On the maximum gap near the Fermi level and maximum atomic spin moment of point defects in crystals that contain iodine

In the table that follows, 9 point defects in crystals that contain iodine are listed together with their maximum gap near the Fermi level and maximum atomic spin moment. These values were not measured but calculated, with PBE in GPAW.

```
crystal     crystal structure                                     defect  max. gap near the Fermi level (eV)  max. spin moment of an atom (μB)
KIO3                       P1                                     25% Si                                 3.0                             0.112
KI                  rock salt                 Te-doped, cell of 32 atoms                                 3.1                             0.332
CsTlICl                  P4mm                                     25% Se                                 2.0                             0.199
InTeI                       –                            12.5% Sb, sheet                                 1.4                             0.191
BiTeI                       –                            14.3% Si, sheet                                 0.5                             0.184
GeI2                        –  I-on-Ge antisite, sheet, cell of 36 atoms                                 1.5                             0.680
Cs2SnI3Br3               Fmm2                                    16.7% S                                 2.0                             0.303
CsCu2I3                  Cmcm                 Te-doped, cell of 24 atoms                                 1.8                             0.180
Zn2PI                       –           S-doped, sheet, cell of 36 atoms                                 0.6                             0.280
```

Of all the crystals listed, Te-doped KI had the largest maximum gap near the Fermi level and BiTeI with 14.3% Si the smallest. Across these crystals, the maximum gap near the Fermi level did not follow the maximum atomic spin moment in any recognisable way.